Crystals that contain bromine with their computed maximum atomic spin moments

We calculated the maximum atomic spin moments for 11 crystals that contain bromine using PBEsol in SIESTA, and the results are gathered in the table. No calculation is behind the mean atomic mass. It is fixed by the composition given in the formula.

```
crystal               max. spin moment of an atom (μB)  mean atomic mass (u)
RbKCuBr4 (I-4m2)                                   0.3                 72.53
Sr3Cr2Br2O5 (I4/mmm)                               2.6                 50.55
Sr3V2Br2O5 (I4/mmm)                                1.7                 50.38
RbNaCuBr4 (I-4m2)                                  0.0                 70.23
Sr3Mn2Br2O5 (I4/mmm)                               3.5                 51.04
Mg2Cr2P2BrCl (Cmm2)                                3.9                 41.24
MnNiAsBr (P3m1)                                    3.5                 67.11
Mg4Cr4P4Br3Cl (Imm2)                               3.9                 44.02
Rb2CuBr2Cl2 (Cmce)                                 0.4                 66.46
VMnAs2Br2 (Pm)                                     2.9                 69.26
MgCrPBr (Pmm2)                                     3.9                 46.79
```

Crystals with a larger maximum atomic spin moment tend to have a lower mean atomic mass, though the trend has exceptions. A case that breaks the pattern is MnNiAsBr. Its maximum atomic spin moment of 3.5 μB is larger than the 1.7 μB of Sr3V2Br2O5, and yet its mean atomic mass, at 67.11 u, is higher than the 50.38 u of Sr3V2Br2O5.